# Formation energy and basal-plane product of resistivity and mean free path of crystals that contain titanium

Here you will find 15 crystals that contain titanium, each with its formation energy and basal-plane product of resistivity and mean free path as calculated in the unnamed code at the PBEsol level.

| crystal | structure | formation energy (eV/atom) | basal-plane product of resistivity and mean free path (×10⁻¹⁶ Ω m²) |
|---|---|---|---|
| TiWSi | P3m1 | 0.01 | 26.8 |
| TiMoSi | I4_1md | 0.14 | 17.4 |
| TiMoN | I-4m2 | -0.95 | 17.3 |
| Ti2N | I4_1/amd | -1.45 | 15.9 |
| Ti3C2 | R-3m | -0.81 | 14.3 |
| HfTiGe | P4/nmm | -0.45 | 11.8 |
| TiTaAl2 | I4/mmm | -0.33 | 10.5 |
| Ti2AlCu | P4mm | -0.24 | 9.8 |
| HfTiAsC | P3m1 | -0.79 | 9.4 |
| Ti2AlRu | P3m1 | -0.24 | 9.3 |
| Hf2TiCN2 | P3m1 | -1.60 | 8.7 |
| TiMo5 | P4/mmm | -0.10 | 8.0 |
| TiIr2W | P4/mmm | -0.53 | 6.9 |
| TiW2 | CdI2 type | -0.08 | 6.4 |
| Ti2NbCN2 | I4mm | -1.41 | 6.2 |

No clear link between the formation energy and the basal-plane product of resistivity and mean free path shows up in these results.